For 14 crystals of space group Cc that contain sulfur we calculated the minimum direct gaps with PBEsol in VASP, and the results are in the table below. The mean atomic mass column is taken from the formula rather than from the calculations.

| crystal | mean atomic mass (u) | minimum direct gap (eV) |
|---|---|---|
| In2Ag2GeS6 | 64.58 | 0.76 |
| Au2GeS3 | 93.79 | 0.34 |
| Si2CSO | 23.25 | 2.76 |
| Zn4SnS6 | 52.05 | 1.18 |
| LiAgCS3 | 37.17 | 1.53 |
| In2S3 | 65.16 | 1.55 |
| Na2In2GeS6 | 49.15 | 2.26 |
| Cd4SiS6 | 60.92 | 1.43 |
| GaInS3 | 56.14 | 1.24 |
| Cd4SnS6 | 69.16 | 1.07 |
| BaB2S4 | 41.03 | 2.64 |
| AlGaS3 | 38.58 | 2.21 |
| Hg4SiS6 | 92.98 | 0.39 |
| ScAgSeS | 65.96 | 1.91 |

There is a rough trend that the mean atomic mass is lower where the minimum direct gap is larger. ScAgSeS and Zn4SnS6 do not follow this. The minimum direct gap of ScAgSeS is larger (1.91 eV versus 1.18 eV), but its mean atomic mass of 65.96 u is higher than the 52.05 u of Zn4SnS6. The largest minimum direct gap in the table belongs to Si2CSO (2.76 eV), the smallest minimum direct gap to Au2GeS3 (0.34 eV).